# Lattice parameter a, elastic constant C44 and Young's modulus across a set of crystals of space group P4/mmm that contain fluorine

Each row of the table belongs to one of 8 crystals of space group P4/mmm that contain fluorine and gives lattice parameter a, elastic constant C44 and Young's modulus, calculated with PET-MAD-S 1.6+D3(BJ) in UPET.

| crystal | a (Å) | C44 (GPa) | Young's modulus (GPa) |
|---|---|---|---|
| Rb2MgZnF6 | 4.0623 | 49.4 | 118.23 |
| Rb2CaZnF6 | 4.3094 | 26.1 | 83.39 |
| Cs2CdCl2F2 | 4.7158 | 0.5 | 18.68 |
| Rb2BaZnF6 | 4.7392 | 6.1 | 41.62 |
| ScAl2F9 | 3.7845 | 33.0 | 156.68 |
| Al2InF9 | 3.8463 | 24.6 | 137.95 |
| Rb4SrSe2F2 | 4.8378 | 9.1 | 17.64 |
| CsKF2 | 4.0377 | 1.9 | 21.11 |

As a rule, a higher Young's modulus goes with a smaller lattice parameter a in this table. Compare Rb2CaZnF6 with CsKF2: Rb2CaZnF6 has the higher Young's modulus, 83.39 GPa against 21.11 GPa, and still its lattice parameter a (4.3094 Å) is larger than that of CsKF2 (4.0377 Å). The Young's modulus is highest for ScAl2F9 (156.68 GPa) and lowest for Rb4SrSe2F2 (17.64 GPa).